Table of density of states near the Fermi level, work function and surface energy for films with (100) faces

GPAW 26.7.0 calculations with PBEsol gave the density of states near the Fermi level, work function and surface energy of the 17 films with (100) faces tabulated below.

| crystal | crystal structure | film | DOS within 0.2 eV of the Fermi level (states/eV per atom) | work function (eV) | surface energy (J/m²) |
|---|---|---|---|---|---|
| BiAs(100) | C2/m | 14.4 Å | 0.159 | 4.317 | 0.29 |
| PtSi(100) | Pnma | 11.1 Å | 0.295 | 5.050 | 1.76 |
| PdPtSi2(100) | Pmn2_1 | 10.6 Å | 0.330 | 4.904 | 1.66 |
| CaPd2As2(100) | I4/mmm | 8.6 Å | 0.376 | 4.185 | 0.91 |
| ZrTa2Ga9(100) | C2/m | 13.8 Å | 0.395 | 4.293 | 1.44 |
| ZrNiSi2(100) | Pmn2_1 | 3.9 Å | 0.443 | 4.370 | 1.71 |
| TiNbSi3Ge(100) | C2 | 4.2 Å | 0.511 | 4.464 | 1.77 |
| NbIrSi(100) | Pnma | 6.4 Å | 0.528 | 4.879 | 3.32 |
| NiRhAs(100) | P4/nmm | 8.9 Å | 0.536 | 4.962 | 1.76 |
| RuAsN(100) | Pmn2_1 | 7.1 Å | 0.549 | 4.465 | 1.68 |
| CoMo2S4(100) | C2/m | 16.6 Å | 0.568 | 3.882 | 2.64 |
| CoCuGe2(100) | Pmn2_1 | 7.0 Å | 0.667 | 4.629 | 1.61 |
| TaVP2(100) | Imm2 | 9.6 Å | 0.674 | 4.766 | 2.99 |
| Sc3RuC4(100) | Immm | 4.9 Å | 0.751 | 3.624 | 2.41 |
| Zr2InCo2(100) | P4/mbm | 3.5 Å | 0.779 | 3.322 | 1.91 |
| W2Mo3(100) | C2/m | 10.5 Å | 0.842 | 4.186 | 3.63 |
| TiAl3(100) | I4/mmm | 3.8 Å | 1.061 | 4.302 | 1.93 |

The surface energy is highest for W2Mo3(100) and lowest for BiAs(100), at 3.63 J/m² and 0.29 J/m². A higher density of states near the Fermi level tends to go with a higher surface energy. CoCuGe2(100) is an exception: its density of states near the Fermi level is higher than that of TiNbSi3Ge(100) (0.667 states/eV per atom against 0.511 states/eV per atom), yet its surface energy is lower (1.61 J/m² against 1.77 J/m²). Zr2InCo2(100) is also an exception: its density of states near the Fermi level is higher than that of NbIrSi(100) (0.779 states/eV per atom against 0.528 states/eV per atom), yet its surface energy, 1.91 J/m², is lower than the 3.32 J/m² of NbIrSi(100). The surface energy averages 1.16 J/m² among the 4 crystals that contain arsenic and 2.21 J/m² among the others. NbIrSi(100) and NiRhAs(100) are close in density of states near the Fermi level, at 0.528 states/eV per atom and 0.536 states/eV per atom, yet far apart in surface energy, at 3.32 J/m² and 1.76 J/m².